**Computed elastic constant C11, elastic constant C12, maximum zone-centre phonon frequency without LO shift and lattice parameter a for crystals of space group F-43m that contain oxygen**

Here we have 12 crystals of space group F-43m that contain oxygen. For each one, the elastic constant C11, elastic constant C12, maximum zone-centre phonon frequency without LO shift and lattice parameter a were calculated with SevenNet-0 in SevenNet.

```
crystal     C11 (GPa)  C12 (GPa)  max. phonon at Γ, no LO shift (cm⁻¹)   a (Å)
MgAl4CdO8      225.78        151                                 815.7  8.3269
MgAl4CuO8      235.92        151                                 717.6  8.1719
ZnGa4CdO8      204.62        144                                 717.8  8.6087
CaLaTiAlO6     304.95        122                                 818.5  7.6892
SrLaTiAlO6     291.49        121                                 790.4  7.7514
LiInIr4O8      107.25        113                                 461.1  8.8785
Sc4ZnCdO8      193.57        112                                 627.8  8.9662
ZnIn4CdO8      171.14        110                                 587.3  9.1987
InAgIr4O8      112.98        109                                 523.1  9.0472
Mg4SiSnO8      215.63        108                                 746.1  8.4347
ZrSiO4         125.35         98                                1043.5  8.3193
KSrTiBiO6      248.68         68                                 710.4  8.1829
```

Now compare the lattice parameter a with the elastic constant C11. Crystals whose lattice parameter a is larger mostly have a lower elastic constant C11. This is a tendency, not a strict rule. ZnGa4CdO8 and ZrSiO4 break the pattern. The lattice parameter a of ZnGa4CdO8 is larger: 8.6087 Å against 8.3193 Å. But its elastic constant C11 is higher: 204.62 GPa against 125.35 GPa. Take MgAl4CdO8 and ZrSiO4. The lattice parameter a barely differs, 8.3269 Å versus 8.3193 Å. The elastic constant C11 does differ, 225.78 GPa versus 125.35 GPa. In the table, ZnIn4CdO8 has the largest lattice parameter a. That value is 9.1987 Å. At the other end sits CaLaTiAlO6, with 7.6892 Å.

A word of caution. Some of these crystals exist only on paper. Calculations of this kind cannot tell whether they can be made.